For 11 crystals with the Heusler structure, I calculated the lattice parameter a, density of states near the Fermi level and density with HISS as implemented in the unnamed code. The results are collected in the following table. I derived the mean atomic mass from the chemical formula, not from the calculations.

| crystal | a (Å) | mean atomic mass (u) | DOS within 0.2 eV of the Fermi level (states/eV per atom) | density (g/cm³) |
|---|---|---|---|---|
| MnAlCu2 | 6.03 | 52.25 | 0.3 | 6.327 |
| Al2PtIr | 6.04 | 110.32 | 0.5 | 13.333 |
| ZrAlNi2 | 6.07 | 58.90 | 0.6 | 7.012 |
| TiTaW2 | 6.38 | 149.12 | 1.0 | 15.240 |
| Al2RhIr | 5.93 | 87.27 | 0.2 | 11.107 |
| HfAlNi2 | 6.04 | 80.71 | 0.5 | 9.748 |
| VAlNi2 | 5.72 | 48.83 | 0.4 | 6.933 |
| TaNbW2 | 6.43 | 160.38 | 0.7 | 16.045 |
| Al2CuIr | 5.96 | 77.43 | 0.3 | 9.706 |
| Al2CoIr | 5.80 | 76.28 | 0.2 | 10.383 |
| TaAlNi2 | 5.91 | 81.33 | 0.3 | 10.452 |

Averaged over the 3 crystals that contain tantalum, the density of states near the Fermi level is 0.7 states/eV per atom. For the remaining crystals, the mean is 0.4 states/eV per atom. Looking at the densities of states near the Fermi level and lattice parameters a together, a higher density of states near the Fermi level is mostly accompanied by a larger lattice parameter a. The tendency does not hold for VAlNi2 and Al2RhIr. The density of states near the Fermi level of VAlNi2 is higher (0.4 states/eV per atom, against 0.2 states/eV per atom for Al2RhIr). Its lattice parameter a is smaller (5.72 Å, against 5.93 Å).